Calculations with r2SCAN in VASP 6.6.1 have now been completed for 14 crystals of four elements, and the table presents the resulting maximum atomic spin moments. Prior to these calculations, the crystal structures had been relaxed with PBE+U. The mean atomic mass listed in the table is not a result of the calculations but follows directly from the chemical formula.

```
crystal     structure  max. spin moment of an atom (μB)  mean atomic mass (u)
Mg2Cr3AlO8       C2/m                               2.9                 25.68
BaCr2Fe2O8        R-3                               4.0                 37.00
SrNb2Mn2O9     Cmc2_1                               3.8                 37.66
Mn2CrCu3O6       C2/m                               3.9                 37.38
RbLi2CrO3        Cmcm                               2.9                 28.48
Ca4V3MnO13        R3m                               3.3                 27.43
VCo4GeO8           P1                               2.7                 34.81
LiNiPtO4       Pmc2_1                               1.4                 46.39
Cs4MnGe2O7        P-1                               4.5                 60.27
CrTlAgO3         Pnma                               2.7                 68.71
Mn6CrSbO12       C2/m                               3.9                 34.77
RbNa2MnF5      P4/mbm                               4.5                 31.26
RbNa2Co2F7       Fmmm                               2.7                 31.86
RbMn3NiO8        C2/m                               3.0                 33.61
```

For these crystals, mean atomic mass and maximum atomic spin moment appear to vary independently of each other. For the 7 entries that contain manganese, the mean maximum atomic spin moment amounts to 3.8 μB, as against 2.8 μB for the remainder. RbNa2MnF5 and RbNa2Co2F7 have nearly the same mean atomic mass (31.26 u and 31.86 u) but clearly different values of maximum atomic spin moment (4.5 μB and 2.7 μB). Whether every one of these crystals can be prepared is not shown by calculations of this kind, and some exist only on paper.